### Poisson's ratio, mean nearest-neighbour distance and density of crystals that contain cobalt

These 8 crystals that contain cobalt are listed with their Poisson's ratio, mean nearest-neighbour distance and density, which we calculated with RPBE in SIESTA. The mean atomic mass is not a calculated result. It follows directly from the formula.

| crystal | Poisson's ratio | mean atomic mass (u) | mean nearest-neighbour distance (Å) | density (g/cm³) |
|---|---|---|---|---|
| Hf2Co (antifluorite) | 0.40 | 138.64 | 2.695 | 11.457 |
| CoAu (P4/mmm) | 0.39 | 127.95 | 2.747 | 13.946 |
| Zr4Co4Sb3As (P-43m) | 0.26 | 86.74 | 2.626 | 7.644 |
| CoAg (WC type) | 0.33 | 83.40 | 2.755 | 9.036 |
| Al4CoPt (I422) | 0.36 | 60.32 | 2.570 | 6.458 |
| FeCo (CsCl type) | 0.28 | 57.39 | 2.491 | 8.007 |
| AlCo (CsCl type) | 0.24 | 42.96 | 2.488 | 6.016 |
| Al2Co (I4/mmm) | 0.30 | 37.63 | 2.522 | 4.807 |

As the mean nearest-neighbour distance goes up, the Poisson's ratio mostly goes up with it. Zr4Co4Sb3As breaks this: its mean nearest-neighbour distance is larger than that of Al2Co, 2.626 Å against 2.522 Å, yet its Poisson's ratio is lower, 0.26 against 0.30.